**Computed band gap and volume per atom across crystals that contain phosphorus**

Here we compare band gap and volume per atom for 9 crystals that contain phosphorus. The values come from calculations with r2SCAN, run in VASP 6.6.1. Mean atomic mass needs no calculation. The formula alone gives it.

```
crystal             band gap (eV)  mean atomic mass (u)  volume per atom (Å³)
AlGa3P4 (Cm)                  1.9                 45.01                  20.3
B4Bi3P (I-42m)                0.6                 87.64                  17.9
B6P (R-3m)                    2.9                 13.69                   8.7
Al2GaP3 (P3m1)                1.9                 36.10                  20.4
Pb2P (rutile)                 0.0                148.46                  32.1
Ga3As2P (P3m1)                1.3                 65.00                  21.9
KZnPF (P4/nmm)                0.0                 38.61                  22.1
Sb2P (cubic Laves)            0.0                 91.50                  25.9
Ga4AsP3 (I-42m)               1.7                 55.84                  20.8
```

As a rule, a larger band gap goes with a smaller volume per atom. Some crystals may not follow it. One exception is Al2GaP3 compared with B4Bi3P. The band gap of Al2GaP3 is larger (1.9 eV against 0.6 eV). Its volume per atom, 20.4 Å³, is still larger than the 17.9 Å³ of B4Bi3P. Of the crystals listed, 4 contain gallium. On average their band gap is 1.7 eV, against 0.7 eV for the rest.